Below are 10 crystals of space group Amm2 with their density, shear modulus and minimum optical phonon frequency. Every value comes from a PBE calculation in the unnamed plane-wave code.

```
crystal      density (g/cm³)  shear modulus (GPa)  min. optical phonon at Γ (cm⁻¹)
VW2N3                  13.00                  203                           107.04
Ta6CN5                 13.89                  180                           135.87
WMoSi3Ge                8.60                  172                           147.89
Ti3Co2NiSi3             5.72                  102                           112.01
Ba2ZrTiO6               5.89                   78                            81.42
Pd4Pt2Si2Ge            11.60                   43                            44.85
Mg2ZnCdO4               4.33                   30                            53.98
In4SbAsP2               5.03                   25                            36.93
Mg3CdSeS3               3.03                   18                            50.08
CdCu3SeS3               4.91                   14                            40.28
```

As a rule, though not without exceptions, a higher density goes with a higher shear modulus in this table. The tendency does not hold for Pd4Pt2Si2Ge and Ti3Co2NiSi3. The density of Pd4Pt2Si2Ge is higher (11.60 g/cm³ against 5.72 g/cm³), but its shear modulus is lower (43 GPa against 102 GPa).

Compared with measurement, PBE usually overestimates volumes slightly and therefore underestimates densities slightly.